For 9 crystals that contain antimony I calculated the band gap on the k-point mesh, formation energy and maximum atomic spin moment with PBE+U, using VASP, and the following table sets out the results. Zero stands for any gap under 0.1 eV. These calculations do not tell me whether all of these crystals can be made, and some of them exist only on paper.

```
crystal      structure  gap on the k-point mesh (eV)  formation energy (eV/atom)  max. spin moment of an atom (μB)
Eu12Rh5Sb         Immm                          0.00                      −0.356                               6.8
Co3BSbO7            Cm                          1.39                      −1.723                               2.7
Cs2Cr2Sb2O7       C2/m                          1.56                      −1.887                               2.8
LiCr2SbO6         Cmm2                          0.28                      −1.895                               2.2
Na3Mn2SbO6        C2/m                          1.40                      −2.038                               4.6
Fe3Sb4O6F6       I-43m                          1.57                      −2.132                               3.8
Ca2VSbO6          C2/m                          2.06                      −2.723                               1.9
Y2FeSbO7          Imma                          2.32                      −2.897                               4.3
Cr3SbF12         Im-3m                          1.51                      −2.901                               2.9
```

I find the highest formation energy for Eu12Rh5Sb, at −0.356 eV/atom, and the lowest for Cr3SbF12, at −2.901 eV/atom. As a rough rule, the higher the formation energy, the smaller the band gap on the k-point mesh, with some exceptions. Compare Cs2Cr2Sb2O7 and Na3Mn2SbO6. The formation energy is −1.887 eV/atom for Cs2Cr2Sb2O7 and −2.038 eV/atom for Na3Mn2SbO6, the band gap on the k-point mesh 1.56 eV and 1.40 eV. Here the crystal with the higher formation energy has the larger band gap on the k-point mesh, contrary to the trend. A near match in formation energy, −1.887 eV/atom for Cs2Cr2Sb2O7 and −1.895 eV/atom for LiCr2SbO6, does not carry over to the band gap on the k-point mesh, which is 1.56 eV and 0.28 eV.